This entry recorded the minimum direct gap and ionisation energy of 11 single layers. All values were calculated at the WC level with GPAW. The crystal structures had been relaxed beforehand with PBE.

| crystal | minimum direct gap (eV) | ionisation energy (eV) |
|---|---|---|
| Hf2TiSe2S4 | 0.332 | 5.79 |
| Zr2TiSe2S4 | 0.401 | 5.82 |
| HfSeS | 0.651 | 5.82 |
| ZrSnS4 | 0.774 | 6.59 |
| ZrSn3S8 | 0.783 | 6.81 |
| HfSnS4 | 0.884 | 6.60 |
| ZrHf2SeS5 | 0.930 | 6.16 |
| SnSeS | 0.996 | 6.14 |
| PtSn3S8 | 1.603 | 6.50 |
| SnS2 | 1.805 | 6.75 |
| H3BrO | 6.592 | 7.10 |

The table showed a tendency for crystals of higher ionisation energy to have a larger minimum direct gap. An exception was ZrSn3S8: its ionisation energy of 6.81 eV was higher than the 6.50 eV of PtSn3S8, yet its minimum direct gap, 0.783 eV, was smaller than that of PtSn3S8, 1.603 eV. ZrSnS4 and SnSeS likewise did not follow the tendency: with 6.59 eV against 6.14 eV, ZrSnS4 had the higher ionisation energy, while its minimum direct gap was smaller, at 0.774 eV against 0.996 eV for SnSeS. H3BrO showed the largest minimum direct gap in the table (6.592 eV), while the smallest minimum direct gap, 0.332 eV, was found for Hf2TiSe2S4.